Below are the work function and mean nearest-neighbour distance of 13 films with (10-10) faces that contain copper. Each value was computed with PBE in VASP 6.6.1.

<table>
<tr><th>crystal</th><th>crystal structure</th><th>film</th><th>work function (eV)</th><th>mean nearest-neighbour distance (Å)</th></tr>
<tr><td>InCuO2(10-10)</td><td>R-3m</td><td>3.9 Å</td><td>5.560</td><td>1.872</td></tr>
<tr><td>CuSe(10-10)</td><td>NiAs type</td><td>13.4 Å</td><td>5.425</td><td>2.557</td></tr>
<tr><td>Ni3Cu(10-10)</td><td>–</td><td>9 Å, Cu at the surface</td><td>4.884</td><td>2.476</td></tr>
<tr><td>Cu(10-10)</td><td>P6_3/mmc</td><td>4.5 Å</td><td>4.697</td><td>2.509</td></tr>
<tr><td>Al3Cu2(10-10)</td><td>P-3m1</td><td>10.8 Å</td><td>4.525</td><td>2.478</td></tr>
<tr><td>AlCu(10-10)</td><td>R-3m</td><td>4.8 Å</td><td>4.405</td><td>2.491</td></tr>
<tr><td>CuAuSb2(10-10)</td><td>P-3m1</td><td>15.1 Å</td><td>4.351</td><td>2.688</td></tr>
<tr><td>Cu3AuSn4(10-10)</td><td>P-3m1</td><td>11.0 Å</td><td>4.310</td><td>2.628</td></tr>
<tr><td>CuAgAuSn(10-10)</td><td>–</td><td>8 Å, Ag at the surface</td><td>4.289</td><td>2.627</td></tr>
<tr><td>CuSn(10-10)</td><td>NiAs type</td><td>14.2 Å</td><td>4.235</td><td>2.606</td></tr>
<tr><td>In2Cu3Au3Sb4(10-10)</td><td>–</td><td>11 Å, In at the surface</td><td>4.007</td><td>2.696</td></tr>
<tr><td>InCuAuSn(10-10)</td><td>–</td><td>8 Å, In at the surface</td><td>3.913</td><td>2.679</td></tr>
<tr><td>Cu3Au3Pb2Sb4(10-10)</td><td>–</td><td>11 Å, Pb at the surface</td><td>3.827</td><td>2.699</td></tr>
</table>

The mean nearest-neighbour distance is largest for Cu3Au3Pb2Sb4(10-10) (2.699 Å) and smallest for InCuO2(10-10) (1.872 Å). Crystals with a larger mean nearest-neighbour distance tend to have a smaller work function. The tendency does not hold for CuSe(10-10) and Al3Cu2(10-10). The mean nearest-neighbour distance of CuSe(10-10), 2.557 Å, is larger than that of Al3Cu2(10-10), 2.478 Å, but its work function, 5.425 eV, is larger than the 4.525 eV of Al3Cu2(10-10). A further case is given by CuAuSb2(10-10), whose mean nearest-neighbour distance is 2.688 Å and thus larger than that of CuSn(10-10) (2.606 Å). Its work function, however, is larger: 4.351 eV for CuAuSb2(10-10) against 4.235 eV for CuSn(10-10).